### The lattice parameter a, longitudinal speed of sound and Fermi velocity of crystals of the Cu3Au type

Listed below are 11 crystals of the Cu3Au type together with their lattice parameter a, longitudinal speed of sound and Fermi velocity, as calculated in the unnamed plane-wave code at the r2SCAN level.

| crystal | a (Å) | longitudinal speed of sound (km/s) | mean Fermi velocity (×10⁵ m/s) |
|---|---|---|---|
| VRh3 | 3.77 | 6.763 | 5.125 |
| RhRu3 | 3.79 | 7.006 | 6.477 |
| TaRh3 | 3.86 | 5.987 | 5.594 |
| NbRh3 | 3.87 | 6.479 | 5.549 |
| PdPt3 | 3.93 | 4.185 | 3.110 |
| TaPt3 | 3.97 | 4.325 | 2.632 |
| InPt3 | 4.01 | 4.177 | 4.152 |
| Ti3Au | 4.05 | 4.546 | 1.953 |
| Cd3Pd | 4.20 | 3.623 | 12.757 |
| ThPt3 | 4.22 | 3.708 | 2.175 |
| LiCd3 | 4.31 | 3.027 | 12.332 |

As a general trend, a crystal with a larger lattice parameter a tends to have a lower longitudinal speed of sound. Compare Ti3Au with PdPt3. The lattice parameter a is 4.05 Å for Ti3Au and 3.93 Å for PdPt3, so Ti3Au has the larger lattice parameter a, but its longitudinal speed of sound is higher: 4.546 km/s against 4.185 km/s. Consider VRh3 6.763 km/s, NbRh3 6.479 km/s, TaRh3 5.987 km/s. Here a single element moves down its group, and with each step the longitudinal speed of sound becomes smaller.